The table below lists the densities of states near the Fermi level of 7 crystals of space group P6/mmm, calculated with PBE in FLEUR. Structural relaxation had been carried out beforehand with PBEsol, and the resulting structures were used without further change. The mean atomic mass listed in the table is not a result of the calculations but follows directly from the chemical formula.

| crystal | mean atomic mass (u) | DOS within 0.2 eV of the Fermi level (states/eV per atom) |
|---|---|---|
| Cd | 112 | 0.4 |
| LaCo5 | 72 | 1.6 |
| WB2 | 68 | 0.5 |
| Zn | 65 | 0.3 |
| SrNi5 | 64 | 1.2 |
| MoB2 | 39 | 0.5 |
| CrB2 | 25 | 0.9 |

The highest density of states near the Fermi level in the table belongs to LaCo5, at 1.6 states/eV per atom, while the lowest is that of Zn, at 0.3 states/eV per atom. For the crystals considered here, the density of states near the Fermi level and the mean atomic mass vary largely independently of each other.